Computed minimum direct gaps for crystals of space group P-43m

The minimum direct gaps shown here for 7 crystals of space group P-43m come from HSE06 calculations run in VASP. All geometries were relaxed with LDA first, and the values here were calculated on those. Unlike the other columns, the mean atomic mass is simply worked out from each formula.

| crystal | mean atomic mass (u) | minimum direct gap (eV) |
|---|---|---|
| Al3BN4 | 18 | 4.665 |
| ScAl3N4 | 23 | 4.980 |
| Ga4PN3 | 44 | 0.723 |
| GaIn3P4 | 67 | 1.878 |
| GaIn3As4 | 89 | 0.800 |
| Sn3As4 | 94 | 1.165 |
| GaIn3Sb4 | 113 | 0.671 |

At 4.980 eV, the minimum direct gap of ScAl3N4 is the largest minimum direct gap here. The smallest minimum direct gap is that of GaIn3Sb4, at 0.671 eV. Crystals with a higher mean atomic mass tend to have a smaller minimum direct gap. Sn3As4 and Ga4PN3 go against the trend. With 94 u against 44 u, Sn3As4 has the higher mean atomic mass, yet its minimum direct gap of 1.165 eV is larger than the 0.723 eV of Ga4PN3. The series GaIn3P4 1.878 eV, GaIn3As4 0.800 eV, GaIn3Sb4 0.671 eV swaps one element for the next one down its group, and each time the minimum direct gap goes down.